## Minimum direct gap and volume per atom in crystals that contain lanthanum

I calculated the minimum direct gap and volume per atom of 13 crystals that contain lanthanum with WC in Quantum ESPRESSO, and the table below lists the results.

```
crystal    structure  minimum direct gap (eV)  volume per atom (Å³)
LaYAl2O6       I-42m                     3.61                10.488
LaAlO3          R-3c                     3.98                10.872
LaYAl2O6         R32                     4.58                10.530
LaYO3           P3m1                     4.34                14.652
LaScAl2O6        R32                     3.86                10.260
La2O3         P6/mmm                     1.97                22.498
NaLaZr2O6     P4/mmm                     3.27                13.794
NaLaHf2O6     P4/mmm                     3.77                13.586
LaLuO3          P3m1                     4.46                14.085
LaScO3          P3m1                     3.79                13.552
LaYMgO4         I4mm                     2.79                12.631
La2O3          P-3m1                     3.88                16.047
La2Br3F3         P-6                     3.64                21.385
```

In this set the minimum direct gap is smallest for La2O3 (P6/mmm) (1.97 eV) and largest for LaYAl2O6 (R32) (4.58 eV). There is no clear tendency linking the minimum direct gap to the volume per atom among these crystals.